This table holds calculated values for 10 point defects in crystals that contain sulfur. It gives their outward shift of the neighbours, defect formation energy and maximum shift of a host atom. PBEsol in VASP was used.

| crystal | crystal structure | defect | mean outward shift of neighbours (Å) | defect formation energy (eV) | max. shift of a host atom (Å) |
|---|---|---|---|---|---|
| ZnS | wurtzite | S vacancy, cell of 35 atoms | -0.311 | 2.136 | 0.53 |
| PdS2 | – | S vacancy, sheet, cell of 23 atoms | -0.227 | 2.319 | 0.57 |
| Mo3Te2Se3S | – | Mo vacancy (next to 2 S, 2 Se and 2 Te), sheet, cell of 26 atoms | -0.136 | 5.019 | 0.52 |
| PtSnTe2S2 | Cm | Pt vacancy, cell of 23 atoms | -0.122 | 1.805 | 2.06 |
| Cd2SeS | P3m1 | Cd vacancy (next to 3 S and 1 Se), cell of 35 atoms | -0.118 | 3.616 | 0.29 |
| Sc2AlGaS6 | R3 | Sc vacancy (site 2 of 2), cell of 29 atoms | -0.048 | 8.305 | 0.25 |
| CdZnS2 | R3m | Zn vacancy, cell of 27 atoms | 0.006 | 4.028 | 0.20 |
| Pb2SeS | P4/mmm | Se-on-Pb antisite (next to 4 S and 2 Se), cell of 32 atoms | 0.024 | 2.709 | 0.32 |
| CdHgTeS | P3m1 | Cd-on-Te antisite, +0.8% biaxial strain in the (0001) plane, cell of 36 atoms | 0.070 | 1.957 | 0.19 |
| Zn3HgS4 | P3m1 | Hg-on-Zn antisite (site 1 of 6), cell of 48 atoms | 0.177 | 1.307 | 0.23 |

The outward shift of the neighbours and the maximum shift of a host atom tend to move in opposite directions. A larger outward shift of the neighbours mostly goes with a smaller maximum shift of a host atom. The Pt vacancy in PtSnTe2S2 is an exception. Its outward shift of the neighbours is larger than that of the S vacancy in ZnS (-0.122 Å against -0.311 Å). But its maximum shift of a host atom is larger: 2.06 Å against 0.53 Å.